Work function and density of states near the Fermi level across films that contain carbon

We calculated work function and density of states near the Fermi level for 9 films that contain carbon with PBE, using VASP. The table gives the results.

| crystal | crystal structure | film | work function (eV) | DOS within 0.2 eV of the Fermi level (states/eV per atom) |
|---|---|---|---|---|
| SrCo2SeC(100) | I4mm | 5.4 Å | 3.4 | 0.6 |
| TiVC2(11-20) | R-3m | 9.0 Å | 4.0 | 0.5 |
| Ti4Al2CN(10-10) | P-3m1 | 10.5 Å | 3.8 | 0.7 |
| SiC(10-10) | NiAs type | 7.5 Å | 6.0 | 0.4 |
| HfTaC2(10-10) | R-3m | 5.6 Å | 4.2 | 0.6 |
| Ti2Mo2CN(100) | Imm2 | 4.2 Å | 3.8 | 0.7 |
| Hf3V2W5C5(11-20) | – | 8 Å, V at the surface | 3.8 | 0.7 |
| TiC(110) | rock salt | 4.6 Å | 4.0 | 0.5 |
| TiNbCN(110) | P4/mmm | 6.6 Å | 3.3 | 0.4 |

The work function is largest for SiC(10-10), at 6.0 eV, and smallest for TiNbCN(110), at 3.3 eV. The work function varies without clear regard to the density of states near the Fermi level.